### Crystals that contain niobium: calculated volume per atom and shear modulus

The volume per atom and shear modulus shown below for 10 crystals that contain niobium were calculated with SevenNet-l3i5, with every run done in SevenNet. Calculations of this kind do not show whether all of these crystals can be made, and some of them exist only on paper.

```
crystal     structure  volume per atom (Å³)  shear modulus (GPa)
NbAs           I4_1md                 17.85                 71.4
NbW3            Fm-3m                 16.70                 72.8
NbReB            Fmmm                 12.68                 85.3
Ta3Nb4VN8          Cm                 10.84                163.4
NbSiO4           Cmmm                 10.03                124.7
TaNb2CN2           Cm                 11.24                157.6
TiNbCo8Mo2       P3m1                 12.31                 71.5
TaNb2CO2           Cm                 11.02                100.1
Nb4As3P            C2                 17.46                 80.1
K2TaNbS6       P4/mmm                 23.09                 31.9
```

K2TaNbS6 and Ta3Nb4VN8 mark the lower and upper limits of the shear modulus, with 31.9 GPa and 163.4 GPa respectively. Crystals with a higher shear modulus tend to have a smaller volume per atom, though not without exceptions. Nb4As3P goes against the trend when set beside TiNbCo8Mo2. Its shear modulus is higher, 80.1 GPa against 71.5 GPa, while its volume per atom is larger, 17.46 Å³ against 12.31 Å³. Although the shear modulus of NbAs (71.4 GPa) is close to that of TiNbCo8Mo2 (71.5 GPa), their volume per atom differs clearly, at 17.85 Å³ and 12.31 Å³.